This section reports bulk modulus and volume per atom of 11 crystals that contain calcium, computed with PET-MAD-S 1.6 in UPET. Unlike the other columns, the mean atomic mass is obtained from the formula and not computed.

```
crystal    structure  mean atomic mass (u)  bulk modulus (GPa)  volume per atom (Å³)
CaPb2           Pnma                 151.5               34.59                30.843
CaLa3Sn2       P-3m1                 115.7               45.33                31.486
Ba2CaWSe6       I4/m                  97.2               50.67                28.540
Ca4AlBi         P4mm                  66.0               29.29                33.144
CaCu2         I4/mmm                  55.7               56.83                17.930
CaPdBN        P4/nmm                  42.8              121.12                13.426
CaMoGeO6        P312                  33.9              115.42                12.290
SrCa2F6       I4/mmm                  31.3               81.33                14.390
CaLiInF6       P-31c                  30.6               62.06                13.237
CaScSiH        P-6m2                  28.5               58.34                19.379
CaP2C           R-3m                  28.5               33.65                26.773
```

In general, the bulk modulus is lower where the volume per atom is larger. The relation is a tendency, not a rule. CaLa3Sn2 and CaP2C do not follow this tendency. CaLa3Sn2 has the larger volume per atom (31.486 Å³ against 26.773 Å³), but its bulk modulus (45.33 GPa) is higher than that of CaP2C (33.65 GPa). CaPdBN and CaLiInF6 have nearly the same volume per atom (13.426 Å³ and 13.237 Å³) but clearly different bulk moduli (121.12 GPa and 62.06 GPa). In this table the bulk modulus is highest for CaPdBN and lowest for Ca4AlBi, with values of 121.12 GPa and 29.29 GPa.